Below are calculated values of linear thermal expansion coefficient at 300 K, heat capacity at 300 K, bulk modulus and mean nearest-neighbour distance for 11 crystals of three elements. The calculations used PBEsol in VASP 6.6.1.

```
crystal,structure,linear thermal expansion at 300 K (×10⁻⁶/K),isobaric heat capacity at 300 K (J/(K·mol of atoms)),bulk modulus (GPa),mean nearest-neighbour distance (Å)
TlAgSe,Pnma,25.20,25.84,54,2.8145
CdPbSe2,R-3m,18.30,25.34,62,2.8878
BaCd2P2,P-3m1,13.18,24.02,58,2.7557
K2HCl,P4/mmm,43.02,23.95,17,3.0287
BaZn2Si2,I4/mmm,14.29,23.91,71,2.6651
In4AsP3,P-43m,4.66,22.98,64,2.5613
Sc3InN,Pm-3m,8.42,22.30,115,2.3930
Zn2CdO3,I-4m2,2.91,20.59,131,2.0149
Be2SeS,P-4m2,6.41,19.01,87,2.1403
SrHCl,P4/nmm,19.83,18.86,44,2.6552
HfTa3C4,Pm-3m,5.17,18.62,324,2.2384
```

The highest bulk modulus here is 324 GPa, for HfTa3C4. The lowest is 17 GPa, for K2HCl. A higher bulk modulus usually goes with a smaller linear thermal expansion coefficient at 300 K here. This is a tendency, not a strict rule. Compare Sc3InN with In4AsP3. The bulk modulus of Sc3InN is higher, at 115 GPa versus 64 GPa. Its linear thermal expansion coefficient at 300 K, at 8.42 ×10⁻⁶/K versus 4.66 ×10⁻⁶/K, is larger all the same.